This table presents the maximum gap near the Fermi level, change in volume per atom and distance to the site's neighbours of 16 point defects in crystals that contain oxygen. The values were computed with r2SCAN using the unnamed code.

| crystal | crystal structure | defect | max. gap near the Fermi level (eV) | change in volume (%) | mean distance to neighbours (Å) |
|---|---|---|---|---|---|
| Bi2SeO2 | I4/mmm | 25% In | 1.44 | 1.638 | 2.23 |
| CaHf2PbO6 | Imm2 | La-doped, cell of 40 atoms | 3.80 | 1.127 | 2.48 |
| LiRuBi2O6 | P2_1/c | Sn-doped, cell of 40 atoms | 0.26 | -0.113 | 2.36 |
| MgO2 | Pa-3 | Sc-doped, cell of 48 atoms | 3.31 | 1.395 | 2.11 |
| Al2GaInO6 | R3 | Sn-doped, cell of 40 atoms | 3.32 | 3.895 | 2.08 |
| TiO2 | I4_1/amd | Pd-doped, cell of 30 atoms | 1.96 | 0.524 | 1.98 |
| KSbO3 | R-3 | Ca-doped, cell of 40 atoms | 3.27 | -0.989 | 2.58 |
| Bi2O3 | P31c | 12.5% Cd | 2.11 | -0.849 | 2.29 |
| Mg2ZnCd3O6 | Cm | Ag-doped, cell of 24 atoms | 0.39 | -1.198 | 2.18 |
| Sr3Al2O6 | I4/mmm | P-doped, cell of 44 atoms | 1.21 | 4.271 | 2.24 |
| KNbO3 | Amm2 | Cl-doped, cell of 40 atoms | 2.02 | 2.748 | 2.51 |
| GeO2 | P4_2/mnm | P-doped, cell of 48 atoms | 2.25 | 0.307 | 1.75 |
| ZrHf2TiO8 | I-4 | Sc-doped, cell of 24 atoms | 3.79 | 0.145 | 2.23 |
| BaSrTi2O6 | Cm | La-doped, cell of 40 atoms | 2.42 | -0.899 | 2.72 |
| YGaO3 | P6_3cm | Sn-doped, cell of 30 atoms | 2.79 | 2.877 | 2.12 |
| Ti2FeCuO6 | R3 | Ga-doped, cell of 40 atoms | 0.25 | -0.520 | 2.01 |

No clear relation between the change in volume per atom and the distance to the site's neighbours appears in this table. Among the crystals in the table, La-doped BaSrTi2O6 has the largest distance to the site's neighbours, at 2.72 Å, while P-doped GeO2 has the smallest, at 1.75 Å.